This table covers 10 crystals that contain sulfur. Their effective electron mass, effective hole mass and minimum direct gap come from LAK calculations run in VASP 6.6.1. All calculations use structures previously relaxed with r2SCAN+D3(BJ).

| crystal | electron mass (mₑ) | hole mass (mₑ) | minimum direct gap (eV) |
|---|---|---|---|
| Hf2TiS6 (C2/m) | 0.8 | 0.72 | 0.99 |
| Sn2Se3S (P2_1/m) | 0.4 | 0.47 | 1.29 |
| Mo2TeSe2S (P2_1/m) | 0.7 | 1.09 | 1.41 |
| Sn3Se4S2 (P3m1) | 0.4 | 0.66 | 1.55 |
| SnSeS (P6_3mc) | 0.4 | 0.91 | 1.65 |
| WMoSeS3 (P3m1) | 0.6 | 0.72 | 1.73 |
| WS2 (P6_3/mmc) | 0.5 | 0.64 | 1.96 |
| Al4TeSeS2 (P3m1) | 0.7 | 0.31 | 2.01 |
| ZrHfSnS6 (P3m1) | 0.7 | 0.89 | 2.10 |
| GaInS3 (Cmc2_1) | 0.3 | 0.84 | 2.86 |

The effective hole mass does not follow the effective electron mass in any clear way here. The effective hole mass ranges from 0.31 mₑ for Al4TeSeS2 to 1.09 mₑ for Mo2TeSe2S.